Elastic constant C44, shear modulus and minimum direct gap across crystals of space group P-43m

Here we report the elastic constant C44, shear modulus and minimum direct gap for 11 crystals of space group P-43m, all calculated with r2SCAN using the unnamed code.

\begin{tabular}{lrrr}
\hline
crystal & C44 (GPa) & shear modulus (GPa) & minimum direct gap (eV) \\
\hline
Ge3C5 & 229 & 193.59 & 1.92 \\
Si7Ge & 80 & 67.33 & 0.59 \\
Si7Sn & 71 & 59.56 & 0.39 \\
Al4SbAs3 & 53 & 41.06 & 1.11 \\
Y3GaN4 & 50 & 33.72 & 0.77 \\
In4As3P & 40 & 30.17 & 0.30 \\
Mg3ZnSe4 & 28 & 19.75 & 2.81 \\
Y3ZnTlP4 & 6 & 8.95 & 2.04 \\
Li3NbS4 & 4 & 6.92 & 3.39 \\
Li3VS4 & 4 & 6.69 & 2.43 \\
Na3CuI4 & 4 & 2.86 & 2.60 \\
\hline
\end{tabular}

- The elastic constant C44 and the minimum direct gap tend to move in opposite directions: a higher elastic constant C44 usually comes with a smaller minimum direct gap.
- Ge3C5 breaks the pattern relative to In4As3P. Its elastic constant C44 is higher (229 GPa against 40 GPa), while its minimum direct gap is larger (1.92 eV against 0.30 eV).
- At 3.39 eV, the minimum direct gap of Li3NbS4 is the largest in the table. In4As3P sits at the other end with 0.30 eV.